# Calculated distance to the site's neighbours and change in volume per atom of point defects in crystals that contain germanium

The table below lists the distance to the site's neighbours and change in volume per atom of 10 point defects in crystals that contain germanium. All values were calculated with PBE in GPAW 26.7.0.

| crystal | crystal structure | defect | mean distance to neighbours (Å) | change in volume (%) |
|---|---|---|---|---|
| CaGe2 | CdI2 type | Ti-doped, cell of 27 atoms | 2.7730 | -2.02 |
| Si3Ge4Pb | Amm2 | Bi-doped, cell of 32 atoms | 2.7195 | 1.05 |
| Si9Ge5 | C2 | 5.56% Mg | 2.5861 | 1.81 |
| Ge | diamond | 6.25% P | 2.4964 | 0.25 |
| Si3Ge7 | R3m | P-doped, cell of 40 atoms | 2.4677 | 0.37 |
| Si8GeSn | R3m | Al-doped, cell of 40 atoms | 2.4333 | -1.12 |
| Si7Ge9 | P3m1 | P-doped, cell of 48 atoms | 2.4124 | 0.04 |
| ZnGeSeC | I2_12_12_1 | 25% Ga, +3% biaxial strain in the (100) plane | 2.0449 | 0.34 |
| Si2GeC | Pmn2_1 | 12.5% B | 2.0151 | 0.97 |
| ZnGeN2 | R3m | C-doped, cell of 28 atoms | 1.9904 | -0.24 |

No clear trend links the change in volume per atom to the distance to the site's neighbours in this table. Of all entries, Ti-doped CaGe2 shows the largest distance to the site's neighbours, at 2.7730 Å, while C-doped ZnGeN2 shows the smallest distance to the site's neighbours, at 1.9904 Å.